We calculated the density and lattice parameter a of 16 crystals of the WC type with LDA, using Quantum ESPRESSO 7.5. The results are collected in the table. One column, the mean atomic mass, comes from the formula rather than from the calculations.

| crystal | mean atomic mass (u) | density (g/cm³) | a (Å) |
|---|---|---|---|
| BeAl | 18 | 2.43 | 2.689 |
| AlP | 29 | 2.98 | 3.511 |
| SiC | 20 | 3.80 | 2.819 |
| AlN | 20 | 3.94 | 2.798 |
| InP | 73 | 5.91 | 3.740 |
| CdS | 72 | 6.13 | 3.677 |
| TiCu | 56 | 7.05 | 2.598 |
| CdSe | 96 | 7.20 | 3.853 |
| InN | 64 | 8.49 | 3.178 |
| MoC | 54 | 8.94 | 2.878 |
| NiCu | 61 | 9.77 | 2.434 |
| NiMo | 77 | 10.16 | 2.637 |
| NiPd | 83 | 11.04 | 2.636 |
| TaP | 106 | 11.63 | 3.259 |
| TaS | 107 | 12.00 | 3.221 |
| NiPt | 127 | 16.56 | 2.663 |

No crystal in the table exceeds the lattice parameter a of CdSe, which is 3.853 Å, and none falls below that of NiCu, which is 2.434 Å. The lattice parameter a does not follow the density in any clear way here. If we separate the 4 crystals that contain nickel from the rest, their mean lattice parameter a is 2.593 Å, against 3.185 Å for the rest.